For 8 point defects in crystals that contain germanium, the table gives gap between filled and empty levels and maximum atomic spin moment. The values come from PBE calculations run in SIESTA. The structures used here had earlier been relaxed with PBEsol.

| crystal | crystal structure | defect | gap between filled and empty levels (eV) | max. spin moment of an atom (μB) |
|---|---|---|---|---|
| GeBi2Te4 | – | Ti-doped, sheet, cell of 28 atoms | 0.03 | 0.936 |
| Si3GeO8 | P-4 | Si vacancy (site 1 of 2), cell of 23 atoms | 1.03 | 0.885 |
| SiGe5N8 | I-4 | Ga-doped, cell of 28 atoms | 0.00 | 0.103 |
| SiGeN2O | Cm | 25% Al | 0.00 | 0.270 |
| Si3Ge3N8 | R-3m | B-doped, cell of 28 atoms | 0.00 | 0.273 |
| ZnGeO3 | R-3 | F interstitial, cell of 41 atoms | 0.00 | 0.254 |
| Ca2GeO4 | P2_1/c | Cl-doped, cell of 28 atoms | 0.42 | 0.367 |
| Si2GeN4 | Pm | 6.25% C | 0.38 | 0.700 |

As a rule, the entries with a larger gap between filled and empty levels are also those with a larger maximum atomic spin moment. Compare Cl-doped Ca2GeO4 with Ti-doped GeBi2Te4. Cl-doped Ca2GeO4 has the larger gap between filled and empty levels, 0.42 eV against 0.03 eV, and still its maximum atomic spin moment of 0.367 μB is smaller than the 0.936 μB of Ti-doped GeBi2Te4.